### Crystals that contain nitrogen: Young's modulus and elastic constant C12

All values below are calculated results, not measurements: Young's modulus and elastic constant C12 of 8 crystals that contain nitrogen, obtained with PBEsol using VASP.

```
crystal    structure  Young's modulus (GPa)  C12 (GPa)
Al4P3N           R3m                  115.5         69
Y2ScInN4        P4mm                  228.3         77
YMgNO         P4/mmm                  278.4         67
AlInB2N4       P-4m2                  352.5         61
ScAl2GaN4        R3m                  388.4        131
TiVCN           P3m1                  395.2        175
TaW2N3           R32                  531.7        207
CrMoCN         P-6m2                  628.5        192
```

The highest elastic constant C12 in the table belongs to TaW2N3 (207 GPa), the lowest to AlInB2N4 (61 GPa). Sorting by Young's modulus roughly sorts by elastic constant C12 as well, with a higher Young's modulus usually meaning a higher elastic constant C12. The tendency breaks for AlInB2N4 and Al4P3N. Although the Young's modulus of AlInB2N4 (352.5 GPa) is higher than that of Al4P3N (115.5 GPa), the elastic constant C12 of AlInB2N4 (61 GPa) is lower than that of Al4P3N (69 GPa). Splitting the table, the 3 crystals that contain aluminium average 87 GPa in elastic constant C12, against 144 GPa for all others.

Caveat: the calculations say nothing about synthesis. Some of these crystals exist only on paper.